**Crystals of four elements: calculated minimum direct gaps**

In a series of VASP calculations with M06, the minimum direct gaps were determined for 12 crystals of four elements, and the table summarizes the outcome. Before these calculations, the crystal structures had been relaxed with r2SCAN. The mean atomic mass is included for comparison. It follows from the formula and is not an outcome of the calculations.

| crystal | mean atomic mass (u) | minimum direct gap (eV) |
|---|---|---|
| CdHg2SeS2 (Cmc2_1) | 109.4 | 1.55 |
| Al2GaBiAs2 (I-4m2) | 80.4 | 1.38 |
| Cs2Mg2SbP (P4mm) | 77.9 | 2.25 |
| InCuSeS (P-4) | 72.3 | 1.43 |
| Al2GaSbAs2 (I-4m2) | 65.9 | 2.13 |
| Zn2CdSeS2 (Cmc2_1) | 64.4 | 3.17 |
| Rb2Mg2SbP (P4mm) | 62.0 | 2.39 |
| Al2GaAs2P (I-4m2) | 50.8 | 2.83 |
| Mg2CdSeS2 (Cmc2_1) | 50.7 | 4.10 |
| K2Mg2SbP (P4mm) | 46.6 | 2.59 |
| CuBSeS (P-4) | 46.3 | 3.46 |
| Na2Mg2SbP (P4mm) | 41.2 | 2.53 |

Of all the crystals listed, Mg2CdSeS2 shows the largest minimum direct gap (4.10 eV) and Al2GaBiAs2 the smallest (1.38 eV). On the whole, the mean atomic mass is lower where the minimum direct gap is larger, even if not every pair of crystals follows this pattern. Not all crystals follow the trend, as Zn2CdSeS2 and Na2Mg2SbP show. The minimum direct gap is larger for Zn2CdSeS2 (3.17 eV versus 2.53 eV), but the mean atomic mass of Zn2CdSeS2, 64.4 u, is higher than that of Na2Mg2SbP, 41.2 u. In Na2Mg2SbP 2.53 eV, K2Mg2SbP 2.59 eV, Rb2Mg2SbP 2.39 eV, Cs2Mg2SbP 2.25 eV, where only one element changes from one member of its group to the next, the minimum direct gap does not vary monotonically.

These results say nothing about whether all of the crystals can be made, and some of them have so far existed only on paper.